# Calculated ionisation energy, minimum direct gap and electron affinity of films with (110) faces that contain arsenic

The table below lists the ionisation energy, minimum direct gap and electron affinity of 9 films with (110) faces that contain arsenic. All values were calculated with HSE06 in VASP. Structural relaxation was not part of these runs. It had been done before, with PBEsol.

```
crystal,crystal structure,film,ionisation energy (eV),minimum direct gap (eV),electron affinity (eV)
Be5Sn5Sb6As4(110),–,"11 Å, As at the surface",5.006,0.789,4.53
AlAs(110),zinc blende,10.0 Å,5.813,1.907,4.42
InAs(110),zinc blende,6.5 Å,5.267,1.518,4.29
Al2AsP(110),–,"8 Å, P at the surface",6.015,2.368,4.09
ZnSnAs2(110),I-42d,4.1 Å,5.504,1.878,4.00
Ga2SbAs(110),–,"9 Å, As at the surface",5.078,1.390,3.83
Ga2AsP(110),–,"8 Å, As at the surface",5.419,2.276,3.78
Ti2Rh2AsP(110),–,"8 Å, P at the surface",4.170,0.559,3.61
GaAs(110),zinc blende,4.0 Å,5.646,2.513,3.39
```

The largest minimum direct gap in this set belongs to GaAs(110) (2.513 eV) and the smallest to Ti2Rh2AsP(110) (0.559 eV). As a rule, where the minimum direct gap is larger, the ionisation energy is higher too. Compare Ga2AsP(110) with AlAs(110): although Ga2AsP(110) has the larger minimum direct gap, 2.276 eV as opposed to 1.907 eV, its ionisation energy (5.419 eV) is lower than that of AlAs(110) (5.813 eV).